Mean nearest-neighbour distance, formation energy, Young's modulus and Debye temperature in crystals of space group C2/m that contain cobalt

For 9 crystals of space group C2/m that contain cobalt, the mean nearest-neighbour distance, formation energy, Young's modulus and Debye temperature given below were calculated with PET-OMat-S, using UPET 0.3.1.

```
crystal     mean nearest-neighbour distance (Å)  formation energy (eV/atom)  Young's modulus (GPa)  elastic Debye temperature (K)
MnCoSb6                                    2.56                       -0.08                    109                         284.76
CoNi4Si10                                  2.33                       -0.39                    122                         433.34
Co2NiRuSi8                                 2.33                       -0.39                    130                         428.55
Fe2Co5                                     2.47                        0.03                    168                         402.80
AlCo2Ni                                    2.46                       -0.21                    171                         436.42
Mn2Fe2Co                                   2.42                        0.06                    204                         455.62
Co4Ir                                      2.48                        0.04                    250                         417.18
ZrHfCo4Si4                                 2.37                       -0.78                    251                         501.67
CoNi2B3                                    1.94                       -0.27                    304                         666.72
```

Where the Young's modulus is higher, the Debye temperature is mostly higher too. Contrary to this tendency, the Debye temperature of Fe2Co5 (402.80 K) is lower than that of CoNi4Si10 (433.34 K), even though the Young's modulus of Fe2Co5 (168 GPa) is higher than that of CoNi4Si10 (122 GPa). The Young's modulus is highest for CoNi2B3, at 304 GPa, and lowest for MnCoSb6, at 109 GPa.